## Table of mean nearest-neighbour distance, basal-plane product of resistivity and mean free path, Drude plasma energy and density for crystals of space group P-62m

For 18 crystals of space group P-62m, the table gives the mean nearest-neighbour distance, basal-plane product of resistivity and mean free path, Drude plasma energy and density as calculated with r2SCAN in the unnamed plane-wave code.

| crystal | mean nearest-neighbour distance (Å) | basal-plane product of resistivity and mean free path (×10⁻¹⁶ Ω m²) | Drude plasma energy (eV) | density (g/cm³) |
|---|---|---|---|---|
| ScHf5 | 3.124 | 18.261 | 3.407 | 11.51 |
| ScTi5 | 2.899 | 15.517 | 3.035 | 4.30 |
| AlAg5 | 2.840 | 12.128 | 7.599 | 9.30 |
| AlAu5 | 2.836 | 11.640 | 7.632 | 16.45 |
| Pt5Mo | 2.756 | 8.472 | 3.907 | 19.44 |
| Pd5Mo | 2.735 | 14.257 | 3.084 | 11.71 |
| PtRu2 | 2.680 | 7.135 | 5.657 | 15.62 |
| Rh5Mo | 2.676 | 10.227 | 5.294 | 12.14 |
| AlRu5 | 2.659 | 8.871 | 4.351 | 10.83 |
| NiRu2 | 2.574 | 8.074 | 4.804 | 11.46 |
| CoRu2 | 2.563 | 10.573 | 4.635 | 11.62 |
| AlCu5 | 2.554 | 9.032 | 8.018 | 8.05 |
| TaAs | 2.521 | 26.207 | 2.440 | 10.68 |
| TaC | 2.162 | 17.297 | 2.929 | 13.22 |
| Ta2NbN3 | 2.092 | 34.448 | 3.175 | 12.09 |
| TaN | 2.081 | 34.670 | 3.252 | 14.25 |
| TiO | 2.008 | 52.464 | 1.932 | 5.17 |
| Ta2VN3 | 1.999 | 29.289 | 2.899 | 11.65 |

Where the basal-plane product of resistivity and mean free path is larger, the Drude plasma energy tends to be lower. The tendency fails for AlAg5 against Pt5Mo: the basal-plane product of resistivity and mean free path of AlAg5 is larger (12.128 ×10⁻¹⁶ Ω m² versus 8.472 ×10⁻¹⁶ Ω m²), and still its Drude plasma energy is higher (7.599 eV versus 3.907 eV). Of all entries, AlCu5 shows the highest Drude plasma energy (8.018 eV), while TiO shows the lowest Drude plasma energy (1.932 eV).